**Crystals of space group Pm-3n: calculated volume per atom, Young's modulus and Poisson's ratio**

For 7 crystals of space group Pm-3n, the table shows the volume per atom, Young's modulus and Poisson's ratio. These were obtained from PBE calculations in the unnamed code.

```
crystal  volume per atom (Å³)  Young's modulus (GPa)  Poisson's ratio
Hf3Ge                    20.2                    117           0.3267
Nb3Bi                    19.4                    173           0.3177
Nb3Si                    16.7                    212           0.3051
Nb3Sb                    18.6                    213           0.2935
Mo3Ge                    15.2                    305           0.2853
Mo3Si                    14.8                    332           0.2779
Cr3Si                    11.5                    386           0.2388
```

In most cases, a higher Poisson's ratio goes with a larger volume per atom. Nb3Si and Nb3Sb go against this tendency. The Poisson's ratio of Nb3Si is higher, 0.3051 against 0.2935. Yet its volume per atom is smaller, 16.7 Å³ against 18.6 Å³. The mean volume per atom is 14.3 Å³ for the 3 crystals that contain silicon. It is 18.4 Å³ for the remaining crystals. The volume per atom of Hf3Ge is 20.2 Å³, the largest in the table. The volume per atom of Cr3Si is 11.5 Å³, the smallest.